Below, the change in volume per atom, distance to the site's neighbours and maximum gap near the Fermi level of 11 copper-doped crystals that contain germanium are shown. These values were obtained from r2SCAN calculations in the unnamed plane-wave code.

```
crystal,crystal structure,defect,change in volume (%),mean distance to neighbours (Å),max. gap near the Fermi level (eV)
Ge3N4,P6_3/m,"Cu-doped, cell of 42 atoms",0.6,1.885,1.8
GeO2,Pbcn,"Cu-doped, cell of 24 atoms",0.6,1.933,2.0
MgGeO3,R-3,"Cu-doped, cell of 40 atoms",0.1,2.115,2.7
ZnGeN2,Pna2_1,"Cu-doped, cell of 32 atoms",-0.2,2.034,1.4
SiGe,zinc blende,"Cu-doped, cell of 54 atoms",-0.2,2.360,0.3
MgGeAs2,I-42d,"Cu-doped, cell of 40 atoms",-0.5,2.358,1.0
Ti2Pt2SiGe,P-4m2,"Cu-doped, cell of 48 atoms",-0.6,2.503,1.1
ZnGeP2,I-42d,"Cu-doped, cell of 40 atoms",-0.7,2.268,1.3
Mg2Ge,antifluorite,"Cu-doped, cell of 48 atoms",-0.9,2.719,0.4
CdAg2GeTe2Se2,C2,"Cu-doped, cell of 32 atoms",-1.6,2.506,0.2
BeCdGe2P4,I-4,"Cu-doped, cell of 40 atoms",-1.9,2.266,1.2
```

Cu-doped ZnGeP2 and Cu-doped BeCdGe2P4 have nearly the same distance to the site's neighbours: 2.268 Å and 2.266 Å. Their change in volume per atom differs clearly, -0.7 % against -1.9 %. On the whole, the change in volume per atom is smaller in crystals whose distance to the site's neighbours is larger. The trend is not without exceptions. Cu-doped Ti2Pt2SiGe is an exception. Its distance to the site's neighbours is larger than that of Cu-doped BeCdGe2P4 (2.503 Å against 2.266 Å). Yet its change in volume per atom, -0.6 %, is larger than that of Cu-doped BeCdGe2P4, -1.9 %. The same kind of deviation is also seen when Cu-doped SiGe is compared with Cu-doped ZnGeP2. A larger distance to the site's neighbours is computed for Cu-doped SiGe (2.360 Å against 2.268 Å). Even so, a larger change in volume per atom is computed for Cu-doped SiGe (-0.2 %) than for Cu-doped ZnGeP2 (-0.7 %).